Below are net spin moments per atom of 11 crystals that contain selenium. None of the values is measured. They were computed in SIESTA 5.4.2 with vdW-DF-C09. The geometries are PBE+D3(BJ)-relaxed. The mean atomic mass is not a calculated result. It follows from the formula.

```
crystal    structure  net moment per atom (μB)  mean atomic mass (u)
V2SeS3          P3m1                      0.24                 46.17
ZrVSe2S2          Pm                      0.17                 60.70
V2Se3S          P3m1                      0.25                 61.81
MnAlGaSe4        R3m                      0.64                 66.79
VSbSe4      P6_3/mmc                      0.17                 81.43
VAlTe2Se2         Pm                      0.17                 81.84
NbReSe2S2       P3m1                      0.00                 83.53
VSn2Se6        P-3m1                      0.13                 84.69
TaReSeS3        P3m1                      0.02                 90.39
ReWSeS3         P3m1                      0.06                 90.87
TaReSe2S2       P3m1                      0.02                 98.20
```

The largest net spin moment per atom belongs to MnAlGaSe4, at 0.64 μB. The smallest belongs to NbReSe2S2, at 0.00 μB. The trend is negative. A higher mean atomic mass usually comes with a smaller net spin moment per atom.

ReWSeS3 goes against this trend. Its mean atomic mass is higher than that of NbReSe2S2, 90.87 u against 83.53 u. Yet its net spin moment per atom is larger, 0.06 μB against 0.00 μB. The 4 crystals that contain rhenium have a mean net spin moment per atom of 0.03 μB. The others average 0.25 μB.